**Calculated electron affinity and mean nearest-neighbour distance for films with (001) faces**

For 8 films with (001) faces, electron affinity and mean nearest-neighbour distance were calculated with PBEsol in VASP. The table sums up what came out.

| crystal | crystal structure | film | electron affinity (eV) | mean nearest-neighbour distance (Å) |
|---|---|---|---|---|
| MnO2(001) | Pnma | 4.6 Å | 5.92 | 1.81 |
| TiO2(001) | P4_2/mnm | 4.4 Å | 4.00 | 1.87 |
| LiGaO2(001) | P4_12_12 | 8.0 Å | 3.73 | 1.83 |
| Na3PS4(001) | I-43m | 6.9 Å | 3.27 | 2.33 |
| YN(001) | – | 15 Å, Y at the surface | 3.20 | 2.36 |
| Mg2ZnO3(001) | I4/mmm | 12.7 Å | 2.36 | 2.10 |
| Zr3Hf2O10(001) | – | 8 Å, Hf at the surface | 2.18 | 1.99 |
| CsBr(001) | rock salt | 3.6 Å | 1.33 | 3.60 |

For electron affinity, the range runs from 1.33 eV for CsBr(001) up to 5.92 eV for MnO2(001). In most cases a larger electron affinity goes along with a smaller mean nearest-neighbour distance. Na3PS4(001) and Zr3Hf2O10(001) are a case where it does not hold. Na3PS4(001) has 3.27 eV for electron affinity and Zr3Hf2O10(001) has 2.18 eV, yet the mean nearest-neighbour distance of Na3PS4(001) is larger, at 2.33 Å against 1.99 Å.